Band gap and formation energy across crystals that contain indium

This brief covers 11 crystals that contain indium. The band gap and formation energy in the table come from my PBE calculations in Quantum ESPRESSO. Unlike the other columns, the mean atomic mass follows from the formula alone.

```
crystal	structure	band gap (eV)	mean atomic mass (u)	formation energy (eV/atom)
GaInAg9Bi	P3m1	0.0	113.7	0.0225
InSe	Pnnm	0.9	96.9	-0.4770
Al4InSb4As	R3m	0.0	78.5	-0.1869
In5AsP3N	Cc	0.0	75.6	-0.1029
GaIn5As2N4	Cm	0.0	70.8	0.0462
Ga3In3SbP5	Pm	0.0	69.2	-0.2418
GaInAsN	Pm	0.0	68.4	0.0031
ScIn3N4	P-43m	1.1	55.7	-0.3153
AlGa3In2P6	Pm	1.1	54.3	-0.3756
ScAlInN3	Cc	2.3	38.1	-0.9683
Zn2Al2GaInO8	C2/m	2.4	35.5	-2.0684
```

I find the highest formation energy for GaIn5As2N4 (0.0462 eV/atom) and the lowest for Zn2Al2GaInO8 (-2.0684 eV/atom). Crystals with a higher formation energy mostly have a smaller band gap, though not in every case. ScIn3N4 and InSe do not fit the tendency. With -0.3153 eV/atom against -0.4770 eV/atom, ScIn3N4 has the higher formation energy, while its band gap of 1.1 eV is larger than the 0.9 eV of InSe. The 4 crystals that contain aluminium have a mean formation energy of -0.8998 eV/atom. The others average -0.1522 eV/atom.